For 19 crystals with the zinc-blende structure, we calculated the maximum zone-centre phonon frequency without LO shift and mean nearest-neighbour distance with SevenNet-0 in SevenNet, and the results are collected in the table below.

| crystal | max. phonon at Γ, no LO shift (cm⁻¹) | mean nearest-neighbour distance (Å) |
|---|---|---|
| SiGe | 330.9 | 2.423 |
| GaSb | 181.5 | 2.692 |
| GaP | 287.1 | 2.385 |
| BP | 574.4 | 1.962 |
| TiN | 415.4 | 1.994 |
| TiGe | 260.4 | 2.526 |
| HfN | 308.8 | 2.126 |
| VN | 336.7 | 1.922 |
| InSb | 153.2 | 2.873 |
| InBi | 115.9 | 2.966 |
| TaGe | 264.2 | 2.513 |
| TaN | 201.4 | 2.062 |
| ZnS | 233.3 | 2.360 |
| ZnTe | 155.7 | 2.678 |
| GaAs | 217.2 | 2.490 |
| ZrN | 278.4 | 2.161 |
| NbN | 215.8 | 2.074 |
| AlAs | 289.4 | 2.480 |
| GeSn | 185.5 | 2.691 |

InBi shows the largest mean nearest-neighbour distance in the set, 2.966 Å, and VN the smallest, 1.922 Å. Across the table, maximum zone-centre phonon frequency without LO shift and mean nearest-neighbour distance broadly move in opposite directions. Exceptions do occur. AlAs has a higher maximum zone-centre phonon frequency without LO shift than TaN (289.4 cm⁻¹ against 201.4 cm⁻¹), yet its mean nearest-neighbour distance is larger (2.480 Å against 2.062 Å). A further exception is SiGe compared with NbN: its maximum zone-centre phonon frequency without LO shift is higher (330.9 cm⁻¹ against 215.8 cm⁻¹), yet its mean nearest-neighbour distance is larger (2.423 Å against 2.074 Å). For TiN 1.994 Å, ZrN 2.161 Å, HfN 2.126 Å, the steps down the group change the mean nearest-neighbour distance in both directions. Although their maximum zone-centre phonon frequencies without LO shift are almost equal, 330.9 cm⁻¹ for SiGe and 336.7 cm⁻¹ for VN, the mean nearest-neighbour distances differ markedly: 2.423 Å against 1.922 Å.